Minimum direct gap, density and mean nearest-neighbour distance across crystals of space group P-6m2

This entry collects minimum direct gap, density and mean nearest-neighbour distance of 6 crystals of space group P-6m2. We calculated everything with r2SCAN+D3(BJ), using the unnamed code. Mean atomic mass is worked out from the formula, not computed in the runs.

| crystal | minimum direct gap (eV) | density (g/cm³) | mean atomic mass (u) | mean nearest-neighbour distance (Å) |
|---|---|---|---|---|
| InTe | 0.8 | 5.596 | 121 | 2.8130 |
| InSe | 0.8 | 5.443 | 97 | 2.6435 |
| GaInSeS | 1.2 | 4.808 | 74 | 2.4794 |
| InS | 1.2 | 4.620 | 73 | 2.5205 |
| Y2ScAlO6 | 3.6 | 4.573 | 35 | 2.0064 |
| K3Na3Bi2 | 0.4 | 3.387 | 76 | 3.3609 |

InTe comes out with the highest density, 5.596 g/cm³. The lowest density belongs to K3Na3Bi2, at 3.387 g/cm³. Mean atomic mass and density tend to go up together here: where the mean atomic mass is higher, the density is mostly higher as well. K3Na3Bi2 and InS don't fit this. The mean atomic mass of K3Na3Bi2 is higher (76 u vs. 73 u), but its density of 3.387 g/cm³ is lower than the 4.620 g/cm³ of InS. K3Na3Bi2 ends up less dense than InS even with heavier atoms. This is down to volume per atom, which is 37.02 Å³ for K3Na3Bi2 and 26.40 Å³ for InS. In the series InS 4.620 g/cm³, InSe 5.443 g/cm³, InTe 5.596 g/cm³, one element moves down its group and the density increases at every step.